### Computed density, minimum optical phonon frequency and mean nearest-neighbour distance of crystals of three elements

Below are 8 crystals of three elements. For each, the density, minimum optical phonon frequency and mean nearest-neighbour distance were calculated with CHGNet 0.3.0+D3(BJ), using the chgnet package.

```
crystal         structure  density (g/cm³)  min. optical phonon at Γ (cm⁻¹)  mean nearest-neighbour distance (Å)
Al2GaN3              P3m1              4.3                              125                                 1.90
Zn2SeS              P-4m2              4.8                               88                                 2.36
Ba2SnO4            I4/mmm              6.5                               74                                 2.24
Ga3As2N             I-4m2              5.6                               43                                 2.24
AlInAs2               R3m              4.8                               31                                 2.49
CsPbF3   cubic perovskite              5.7                               23                                 2.63
BiSbTe3               R3m              7.3                               22                                 3.06
GaCuSe2             I-42d              5.6                               16                                 2.40
```

Among these crystals, the minimum optical phonon frequency of Al2GaN3 is highest, namely 125 cm⁻¹. That of GaCuSe2 is lowest, namely 16 cm⁻¹. The mean nearest-neighbour distance and the minimum optical phonon frequency tend to move in opposite directions. Where the mean nearest-neighbour distance is larger, the minimum optical phonon frequency is mostly lower. CsPbF3 is an exception. Its mean nearest-neighbour distance is larger than that of GaCuSe2 (2.63 Å against 2.40 Å). Yet its minimum optical phonon frequency, 23 cm⁻¹, is higher than that of GaCuSe2, 16 cm⁻¹. Compare Zn2SeS and GaCuSe2. Their mean nearest-neighbour distance is nearly the same, 2.36 Å and 2.40 Å. Their minimum optical phonon frequency, however, differs clearly: 88 cm⁻¹ and 16 cm⁻¹.